Calculated formation energy and band gap of crystals of space group Amm2 that contain arsenic

For a first look at crystals of space group Amm2 that contain arsenic, the table shows the formation energy and band gap of 8 of them, as calculated with LDA in SIESTA 5.4.2.

| crystal | formation energy (eV/atom) | band gap (eV) |
|---|---|---|
| TaNbSbAsO10 | -2.1193 | 2.429 |
| InB5As6 | 0.6099 | 0.000 |
| NbSb2AsO10 | -1.6152 | 1.167 |
| AlB5As6 | 0.4952 | 0.000 |
| ScB5As6 | 0.4570 | 0.000 |
| Al4As3P | -0.5196 | 1.215 |
| Ga4As3P | -0.3436 | 0.755 |
| In4As3P | -0.2195 | 0.000 |

Crystals with a larger band gap mostly have a lower formation energy. Here is one case that does not fit: the band gap is 1.215 eV for Al4As3P and 1.167 eV for NbSb2AsO10, while the formation energy is -0.5196 eV/atom for Al4As3P and -1.6152 eV/atom for NbSb2AsO10, so Al4As3P has the higher formation energy of the two. The highest formation energy belongs to InB5As6 (0.6099 eV/atom), and the lowest to TaNbSbAsO10 (-2.1193 eV/atom).